### Distance to the site's neighbours and change in volume per atom of point defects in crystals that contain oxygen

The distance to the site's neighbours and change in volume per atom of 17 point defects in crystals that contain oxygen were calculated with PBEsol, using VASP, and are given in the table.

```
crystal    crystal structure                                                               defect  mean distance to neighbours (Å)  change in volume (%)
CsO2                  I4/mmm                                            K-doped, cell of 24 atoms                           2.9091                -3.264
K2ZrO3                  Pnma                                           Ca-doped, cell of 24 atoms                           2.5391                 5.278
Zr3HfO8                 Amm2                                                              6.25% N                           2.4538                 0.708
Si2N2O                Cmc2_1                                           As-doped, cell of 30 atoms                           2.2852                 2.455
ZrO2                  rutile                       12.5% F, +1% biaxial strain in the (001) plane                           2.2587                 0.872
Ga2InCuO4              P-6m2                                            P-doped, cell of 32 atoms                           2.2117                 3.900
Ba2MgWO6               Fm-3m                                           Sb-doped, cell of 40 atoms                           2.1750                 3.939
ZnO                rock salt                                                                25% N                           2.1328                -0.592
GeSn3O8                 P2/m                                           In-doped, cell of 24 atoms                           2.1305                 1.575
LiAlO2                Pna2_1                                           Zn-doped, cell of 32 atoms                           2.0844                 3.033
ZnCuO2                   R3m                                                               25% In                           2.0674                 4.600
LiInO                 P4/mmm                      25% Mg, −1.5% biaxial strain in the (001) plane                           2.0401                 4.551
HfO2                I4_1/amd  Pd-doped, −0.5% biaxial strain in the (001) plane, cell of 30 atoms                           2.0053                -1.425
TiO2                I4_1/amd                                                               10% Sb                           1.9807                 1.991
BaEuTi2O6             P4/mmm                                                              16.7% N                           1.9330                 1.391
RuO2                P4_2/mnm                                            N-doped, cell of 24 atoms                           1.8864                 0.344
ZnCdC2O6                 R-3                                                               25% Ga                           1.7635                 4.896
```

The largest change in volume per atom belongs to Ca-doped K2ZrO3 (5.278 %), the smallest change in volume per atom to K-doped CsO2 (-3.264 %). Distance to the site's neighbours and change in volume per atom are not clearly related here.